Gap between filled and empty levels and substitution energy of point defects in crystals that contain oxygen

This data set contains 7 point defects in crystals that contain oxygen. For each, the unnamed code with r2SCAN provides the calculated gap between filled and empty levels and substitution energy.

```
crystal    crystal structure                      defect  gap between filled and empty levels (eV)  substitution energy (eV)
TiO2                I4_1/amd  Ru-doped, cell of 30 atoms                                      0.65                     7.488
LaAlO3                  R-3c  Ta-doped, cell of 40 atoms                                      0.83                     7.428
Mg2ZnCdO4               P3m1   P-doped, cell of 32 atoms                                      0.00                     4.176
Ca3GeO                 Pm-3m   S-doped, cell of 40 atoms                                      0.27                     3.734
Cu2O                   Pn-3m  Re-doped, cell of 24 atoms                                      0.29                     3.431
Al2O3                   C2/m  Er-doped, cell of 60 atoms                                      2.92                     0.797
BiFeO3                   R3c  Be-doped, cell of 40 atoms                                      0.00                    −0.064
```

We see no clear link between the substitution energy and the gap between filled and empty levels across this table. The defects are neutral, and their energies refer to atoms exchanged with the pure elements.